### The mean nearest-neighbour distance, formation energy and density of crystals that contain antimony

Here are 7 crystals that contain antimony with their mean nearest-neighbour distance, formation energy and density. None of these numbers were measured. They come from PBEsol calculations run in the unnamed code. The mean atomic mass is simply worked out from the chemical formula, not from the calculations.

| crystal | mean atomic mass (u) | mean nearest-neighbour distance (Å) | formation energy (eV/atom) | density (g/cm³) |
|---|---|---|---|---|
| AlGa2SbP2 (Imm2) | 58.36 | 2.425 | −0.28 | 4.2 |
| Ga6Sb5P (Cm) | 88.18 | 2.546 | −0.13 | 5.4 |
| Al6Sb5P (Pmm2) | 66.81 | 2.567 | −0.17 | 4.0 |
| Ge2Sb (P2) | 89.01 | 2.743 | 0.18 | 6.8 |
| GeSb (Pmna) | 97.19 | 2.837 | 0.19 | 6.9 |
| In3Au12Sb (Fmm2) | 176.87 | 2.883 | −0.10 | 16.2 |
| SnSb (rock salt) | 120.23 | 3.044 | −0.03 | 7.1 |

There is a clear trend. A higher formation energy tends to come with a larger mean nearest-neighbour distance. A few crystals may break it. Not every crystal fits. Ge2Sb has a higher formation energy than In3Au12Sb, 0.18 eV/atom against −0.10 eV/atom. Yet its mean nearest-neighbour distance is smaller, 2.743 Å against 2.883 Å.

At the top for formation energy stands GeSb, with 0.19 eV/atom. At the bottom stands AlGa2SbP2, with −0.28 eV/atom. 3 crystals in the table contain phosphorus. Their mean formation energy is −0.19 eV/atom. For the rest, it is 0.06 eV/atom.